We consider 12 point defects in crystals that contain oxygen. For each of them, gap between filled and empty levels, maximum atomic spin moment and distance to the site's neighbours were calculated with r2SCAN, using the unnamed plane-wave code.

```
crystal    crystal structure                      defect  gap between filled and empty levels (eV)  max. spin moment of an atom (μB)  mean distance to neighbours (Å)
WO3                   P6/mmm                    11.1% Pt                                      0.00                              0.51                            1.917
GeNi2O4               spinel  Al-doped, cell of 28 atoms                                      0.00                              1.63                            1.933
SiO2                P4_12_12                      25% Au                                      0.00                              0.20                            1.948
MgZnO2                    Cm  Cu-doped, cell of 32 atoms                                      0.55                              0.66                            1.985
LaAlO3                  R-3c  Zn-doped, cell of 70 atoms                                      0.00                              0.12                            2.004
PbO2                    Pbcn  In-doped, cell of 24 atoms                                      0.00                              0.47                            2.162
ZrO2                  Pca2_1  Sb-doped, cell of 48 atoms                                      0.61                              0.19                            2.218
MgO                rock salt                     3.7% Au                                      0.91                              0.50                            2.263
TiO2                I4_1/amd  Na-doped, cell of 54 atoms                                      1.31                              0.34                            2.282
MgO2                    Pa-3  Bi-doped, cell of 48 atoms                                      1.69                              0.46                            2.344
LiNbO3                   R3c  La-doped, cell of 40 atoms                                      0.82                              0.57                            2.347
Ba2LaRuO6                P-1  Cl-doped, cell of 40 atoms                                      0.00                              1.68                            2.399
```

Sorting by the maximum atomic spin moment does not put the gap between filled and empty levels in any clear order. The two quantities appear unrelated here.